# Calculated band gap and effective electron mass of crystals of space group C2/c

Calculations with PBEsol in SIESTA 5.4.2 supply the band gap and effective electron mass of the 7 crystals of space group C2/c shown below. The crystal structures had previously been relaxed with r2SCAN, and these calculations were made on the relaxed structures.

| crystal | band gap (eV) | electron mass (mₑ) |
|---|---|---|
| Sc3GaN4 | 0.6 | 0.329 |
| Sc3InN4 | 0.9 | 0.394 |
| NaCdBO3 | 2.0 | 0.436 |
| NaZnBO3 | 3.1 | 0.453 |
| NaMgBO3 | 3.8 | 0.460 |
| NaCaBO3 | 3.2 | 0.524 |
| LuScSi2O7 | 4.4 | 2.586 |

Of the crystals in the table, LuScSi2O7 has the largest effective electron mass, at 2.586 mₑ, and Sc3GaN4 the smallest, at 0.329 mₑ. The effective electron mass generally increases with the band gap. Where the band gap is larger, the effective electron mass is for the most part larger too. Compare NaMgBO3 and NaCaBO3: the band gap is larger for NaMgBO3 (3.8 eV against 3.2 eV), whereas the effective electron mass of NaMgBO3 is smaller (0.460 mₑ against 0.524 mₑ). This does not follow the tendency.